### Table of minimum direct gap, effective electron mass and density for crystals of space group P-4m2

The table covers 8 crystals of space group P-4m2. Their minimum direct gap, effective electron mass and density were not measured but calculated, using PBEsol as implemented in CP2K. The mean atomic mass was worked out from the formula and was not part of the computed results.

```
crystal      minimum direct gap (eV)  mean atomic mass (u)  electron mass (mₑ)  density (g/cm³)
B2PN                           0.299                    17                0.24            3.195
ZnCdSe2                        0.612                    84                0.06            5.469
Cs2K3CuTeO2                    0.864                    67                0.48            3.453
Cs2K3AgTeO2                    1.156                    72                0.46            3.565
Al4AsP3                        1.446                    34                0.30            2.672
LaTaO4                         2.581                    64                0.79            8.607
ZrHfO4                         4.348                    56                0.82            8.467
ZrHf3O8                        4.357                    63                0.98            9.609
```

The highest density in the table belonged to ZrHf3O8 (9.609 g/cm³), the lowest to Al4AsP3 (2.672 g/cm³). Where the effective electron mass was larger, the density was mostly higher too. Cs2K3CuTeO2 and ZnCdSe2 did not fit this. The effective electron mass of Cs2K3CuTeO2 was larger (0.48 mₑ against 0.06 mₑ), but its density, 3.453 g/cm³, was lower than the 5.469 g/cm³ of ZnCdSe2. The mean density was 6.740 g/cm³ for the 5 crystals that contain oxygen and 3.779 g/cm³ for the rest.